## Table: shear modulus, elastic constant C33, elastic constant C11 and formation energy for crystals of three elements

Below are calculated shear modulus, elastic constant C33, elastic constant C11 and formation energy for 16 crystals of three elements. The method throughout is PET-OMat-S+D3(BJ), and the code is UPET.

```
crystal            shear modulus (GPa)  C33 (GPa)  C11 (GPa)  formation energy (eV/atom)
Si7SnC8 (P3m1)                     160        507      435.1                      -0.102
Sc5InN6 (P4/mmm)                   142        360      405.7                      -1.740
YInN2 (R-3m)                        98        293      310.6                      -0.916
CdSiN2 (R3m)                        62        381      219.6                      -0.237
Pt3SnS8 (P-3m1)                     40         47      186.5                      -0.504
YScN2 (R3m)                         37        210      187.6                      -1.654
Mg2PI (R-3m)                        30         76      116.0                      -0.895
AlGa4Sb5 (R3m)                      30        101       94.4                      -0.081
Ga3In2Sb5 (I-4m2)                   23         65       81.3                      -0.052
BiSbS2 (P3m1)                       19         43       81.2                      -0.349
ScInSe3 (P3m1)                      17         55       75.5                      -1.084
Mg2BrCl3 (P3m1)                     14         31       72.5                      -2.054
In2TeS (P3m1)                       14         38       59.0                      -0.400
Mg5Te4Se (I-4)                      11         47       51.1                      -0.886
Mg2AsCl (R3m)                        9         25       73.3                      -0.867
Sc2SeS2 (P-3m1)                      9         71       60.8                      -1.525
```

As far as this table goes, the shear modulus and the formation energy are not related in any obvious way. Averaged over the 4 crystals that contain scandium, the formation energy is -1.501 eV/atom, compared with -0.612 eV/atom for the remaining ones. The highest formation energy belongs to Ga3In2Sb5, with -0.052 eV/atom, and the lowest formation energy to Mg2BrCl3, with -2.054 eV/atom.